Calculations with G0W0@LDA in ABINIT 10.8.3 gave the band gaps of 10 crystals that contain chlorine shown in the table. Crystal structures were relaxed with PBEsol before these calculations. Unlike the other columns, mean atomic mass does not come from the calculations but from the formula.

```
crystal,structure,band gap (eV),mean atomic mass (u)
Tl2BrCl,P4/mmm,2.845,131
BaICl,half-Heusler,6.464,100
Cs2BrCl,P4/mmm,7.023,95
CsCl,CsCl type,7.856,84
RbBr2Cl,P4/mmm,3.696,70
K2AgCl3,P-3m1,4.973,49
K2BrCl,P4/mmm,6.866,48
CaCl2,Pnnm,8.350,37
K2NaCl3,P-3m1,8.042,35
LiCl,rock salt,9.224,21
```

The largest band gap in the table is that of LiCl (9.224 eV), the smallest that of Tl2BrCl (2.845 eV). Crystals with a larger band gap tend to have a lower mean atomic mass. One exception: band gap is 7.023 eV for Cs2BrCl and 4.973 eV for K2AgCl3, while mean atomic mass is 95 u for Cs2BrCl and 49 u for K2AgCl3, so the mean atomic mass of Cs2BrCl is higher despite its larger band gap.